The electron affinity, ionisation energy and band gap of films that contain indium

This table lists the electron affinity, ionisation energy and band gap of 6 films that contain indium. All values were calculated with MS2 in VASP 6.6.1. Before these calculations, each structure was relaxed with r2SCAN.

```
crystal          crystal structure    film  electron affinity (eV)  ionisation energy (eV)  band gap (eV)
InSb(110)              zinc blende  11.5 Å                     4.0                   4.653          0.666
AlIn2SbAs2(010)               Imm2   8.6 Å                     4.0                   4.782          0.824
Al2InBP4(11-20)               P3m1   9.4 Å                     3.9                   5.169          1.294
InN(110)               zinc blende  10.6 Å                     4.8                   5.238          0.448
AlInAs2(11-20)                P3m1   4.1 Å                     3.6                   5.683          2.062
InAgSe2(110)                 I-42d  13.1 Å                     4.7                   5.706          1.054
```

Which crystal has the largest band gap? It is AlInAs2(11-20), at 2.062 eV. The smallest belongs to InN(110), at 0.448 eV. The electron affinity and the band gap tend to move in opposite directions in this table. A crystal with a larger electron affinity will most often have a smaller band gap. A few may break the pattern. Here is a case that breaks the rule. InAgSe2(110) has an electron affinity of 4.7 eV, InSb(110) one of 4.0 eV. So the electron affinity is larger for InAgSe2(110). Its band gap is 1.054 eV, though, and that is larger than 0.666 eV for InSb(110). In this table, 3 crystals contain aluminium. Their mean band gap is 1.393 eV. The remaining crystals average 0.723 eV.